### Computed Young's modulus, mean nearest-neighbour distance and transverse speed of sound for crystals that contain calcium

The table below lists the Young's modulus, mean nearest-neighbour distance and transverse speed of sound of 11 crystals that contain calcium, all calculated with SevenNet-0 in SevenNet.

| crystal | structure | Young's modulus (GPa) | mean nearest-neighbour distance (Å) | transverse speed of sound (km/s) |
|---|---|---|---|---|
| SrCaHf2O6 | P4/mmm | 229.25 | 2.227 | 3.62 |
| CaAl2SnO6 | R-3 | 151.07 | 1.963 | 3.83 |
| CaCdSn2O6 | R3 | 124.54 | 2.122 | 2.82 |
| BaCaPt3O8 | R3m | 96.47 | 2.112 | 2.14 |
| CaMoSnO6 | P312 | 91.33 | 2.022 | 2.71 |
| Ba2Ca2Zn3HgO8 | P4/mmm | 90.23 | 2.170 | 2.44 |
| NaCaO2 | P4/mmm | 87.35 | 2.389 | 3.45 |
| Sr5CaGeSnO2 | Amm2 | 57.62 | 2.691 | 2.25 |
| Ca4Te3Se | Pm-3m | 56.17 | 3.155 | 2.31 |
| Ca8Bi3SbO2 | Amm2 | 53.81 | 2.720 | 2.07 |
| CaCuAuSn2 | P1 | 25.92 | 2.780 | 1.09 |

A higher Young's modulus mostly comes with a smaller mean nearest-neighbour distance in this table, though not in every case. Exceptions exist. For SrCaHf2O6, the Young's modulus is 229.25 GPa and the mean nearest-neighbour distance 2.227 Å, for CaMoSnO6 they are 91.33 GPa and 2.022 Å, so the Young's modulus of SrCaHf2O6 is higher while its mean nearest-neighbour distance is larger. The table spans mean nearest-neighbour distance values from 1.963 Å for CaAl2SnO6 up to 3.155 Å for Ca4Te3Se.